# Calculated band gap, density and volume per atom of crystals of space group I-4

This table collects our PBEsol results for the band gap, density and volume per atom of 12 crystals of space group I-4. We run all calculations in VASP.

```
crystal,band gap (eV),density (g/cm³),volume per atom (Å³)
KH2N,1.843,1.2,19.2
Ti2SiGeO8,2.571,4.9,9.1
ZnSi2GeP4,0.000,3.5,19.0
GaCuI4,1.667,5.0,35.5
GaCdBiS4,1.378,4.9,25.2
NaLi3H8N4,2.623,1.3,8.8
BaSrHfSnO6,4.006,7.4,13.8
Al2GaInN4,2.051,5.2,11.8
LaScTa2O8,3.777,7.6,12.2
SiPbS4,0.848,4.0,25.4
ZnBeGe2N4,2.404,5.6,10.2
MgZnPb2Sb4,0.000,6.0,34.1
```

Of all entries, GaCuI4 shows the largest volume per atom (35.5 Å³) and NaLi3H8N4 the smallest volume per atom (8.8 Å³). We see volume per atom and band gap move in opposite directions in most rows: a crystal with a larger volume per atom usually has a smaller band gap.

The tendency does not hold for GaCuI4 and ZnSi2GeP4. Although GaCuI4 has the larger volume per atom of the two, 35.5 Å³ against 19.0 Å³, its band gap of 1.667 eV is larger than the 0.000 eV of ZnSi2GeP4. The volume per atom of KH2N is 19.2 Å³ and that of ZnSi2GeP4 is 19.0 Å³, almost the same, yet the band gap differs clearly, 1.843 eV against 0.000 eV. Averaged over the 3 crystals that contain oxygen, the volume per atom is 11.7 Å³, against 21.0 Å³ for the remaining crystals.

Band gaps from PBEsol are usually smaller than measured ones.